Crystals with the wurtzite structure: lattice parameter a, band gap and density

The table below lists the lattice parameter a, band gap and density of 10 crystals with the wurtzite structure, as calculated with r2SCAN+D3(BJ) in the unnamed plane-wave code.

```
crystal  a (Å)  band gap (eV)  density (g/cm³)
AlN      3.098            5.0             3.30
MgS      4.009            4.2             2.10
AlP      3.850            2.3             2.37
AlAs     3.987            2.1             3.75
CdS      4.142            1.7             4.80
AlSb     4.332            1.4             4.25
InP      4.150            1.2             4.76
BP       3.178            1.1             3.01
SiSn     4.221            0.5             4.54
GaSb     4.297            0.5             5.61
```

Of the crystals listed, AlSb has the largest lattice parameter a, 4.332 Å, and AlN the smallest, 3.098 Å. A tendency can be seen in the table: a larger lattice parameter a mostly comes with a higher density. An exception is MgS. Its lattice parameter a of 4.009 Å exceeds the 3.098 Å of AlN, but its density, 2.10 g/cm³, is lower than that of AlN, 3.30 g/cm³. The lattice parameter a of MgS, 4.009 Å, lies close to that of AlAs, 3.987 Å. The density, however, is 2.10 g/cm³ for MgS and 3.75 g/cm³ for AlAs.